Computed band gap and ionisation energy of sheets that contain selenium

What you see in the table are the band gap and ionisation energy of 7 sheets that contain selenium, calculated with optB86b-vdW using VASP 6.6.1. The crystal structures were relaxed beforehand with rev-vdW-DF2, and these calculations start from those structures.

```
crystal           form  band gap (eV)  ionisation energy (eV)
ZrSn2Se6      2 layers           0.21                     6.0
ZrSe2         3 layers           0.31                     5.7
PtSeS         2 layers           0.55                     5.4
MoTeSe    single layer           1.16                     5.2
WTeSe         2 layers           1.07                     4.9
Ge2SeS        2 layers           1.20                     4.9
GeSe      single layer           1.13                     4.6
```

If you sort by ionisation energy, the band gap tends to drop as you go along. It is a tendency, not a strict rule. One pair that breaks the pattern is MoTeSe and WTeSe. The ionisation energy of MoTeSe is 5.2 eV and that of WTeSe is 4.9 eV, yet the band gap of MoTeSe, 1.16 eV, is larger than the 1.07 eV of WTeSe. Of all the crystals here, Ge2SeS has the largest band gap, at 1.20 eV, and ZrSn2Se6 has the smallest, at 0.21 eV.